The table lists the formation energy, density of states near the Fermi level and volume per atom of 12 crystals of space group Amm2, calculated with PBEsol in VASP 6.6.1.

```
crystal     formation energy (eV/atom)  DOS within 0.2 eV of the Fermi level (states/eV per atom)  volume per atom (Å³)
TaNb2P3                          -1.07                                                        0.2                15.545
La2NiPdSi4                       -0.76                                                        0.4                18.517
VCrB2                            -0.74                                                        0.6                 8.486
TiAl3NiPt                        -0.66                                                        0.5                13.944
TaW2N3                           -0.65                                                        0.4                10.274
TaW2MoC4                         -0.23                                                        0.4                10.519
TaNiH                            -0.10                                                        0.7                 9.943
TaMnH                            -0.10                                                        0.5                10.203
Fe6CoPt                          -0.02                                                        0.6                11.801
Fe4Co2NiPt                       -0.01                                                        0.9                11.556
RhRu7                             0.00                                                        0.8                13.333
Co4NiRu3                          0.11                                                        1.2                11.530
```

Across the table, a higher formation energy and a higher density of states near the Fermi level generally occur together. Compared with VCrB2, TaW2MoC4 has a higher formation energy (-0.23 eV/atom versus -0.74 eV/atom) and yet a lower density of states near the Fermi level (0.4 states/eV per atom versus 0.6 states/eV per atom).